## Density of states near the Fermi level, maximum shift of a host atom, outward shift of the neighbours and maximum atomic spin moment for a set of point defects in crystals that contain vanadium

This table contains 12 point defects in crystals that contain vanadium together with their density of states near the Fermi level, maximum shift of a host atom, outward shift of the neighbours and maximum atomic spin moment, each calculated with PBE+D3(BJ) as implemented in the unnamed plane-wave code.

```
crystal   crystal structure                                                      defect  DOS within 0.4 eV of the Fermi level (states/eV per atom)  max. shift of a host atom (Å)  mean outward shift of neighbours (Å)  max. spin moment of an atom (μB)
Nb3VSe8                P3m1                  Nb vacancy (site 1 of 3), cell of 35 atoms                                                       0.66                           0.11                                -0.075                             0.766
VWSeS3                 P3m1                                Se vacancy, cell of 23 atoms                                                       0.37                           0.07                                -0.054                             0.638
ScVSe2S2               P3m1           S-on-Se antisite (next to 3 Sc), cell of 24 atoms                                                       0.52                           0.04                                -0.035                             0.781
NbVW2S8                Pmm2                   S vacancy (site 3 of 4), cell of 23 atoms                                                       0.38                           0.05                                -0.034                             0.617
V2TeSeS2               P3m1                   V vacancy (next to 6 S), cell of 35 atoms                                                       0.54                           0.45                                -0.015                             0.742
VMoS4                 P-3m1                                 V vacancy, cell of 47 atoms                                                       0.28                           0.09                                 0.074                             0.598
VMoTeS3                P3m1                          S-on-Mo antisite, cell of 24 atoms                                                       0.45                           0.12                                 0.115                             0.442
HfVS4                  C2/m                          Hf-on-V antisite, cell of 36 atoms                                                       0.42                           0.13                                 0.116                             0.936
VGaTe4                 P2/m  Ga-on-Te antisite (next to 1 Ga and 2 V), cell of 24 atoms                                                       0.57                           0.36                                 0.120                             1.511
VBiP2Br2                 Pm                  Br vacancy (2-fold site), cell of 23 atoms                                                       0.44                           0.44                                 0.272                             0.871
NbVSnS6                  Cm         S vacancy (next to 2 Nb and 1 Sn), cell of 26 atoms                                                       0.46                           0.33                                 0.281                             0.918
VSeS                  P-6m2                  Se vacancy (site 2 of 2), cell of 35 atoms                                                       0.53                           1.57                                 0.450                             0.675
```

With 1.57 Å, the maximum shift of a host atom of the Se vacancy in VSeS is the largest in the set. With 0.04 Å, that of the S-on-Se antisite in ScVSe2S2 is the smallest. For most pairs of crystals in the table, the one with the larger outward shift of the neighbours also has the larger maximum shift of a host atom. The S vacancy in NbVW2S8 and the Nb vacancy in Nb3VSe8 do not follow this trend. The S vacancy in NbVW2S8 has the larger outward shift of the neighbours (-0.034 Å against -0.075 Å), but its maximum shift of a host atom is smaller (0.05 Å against 0.11 Å).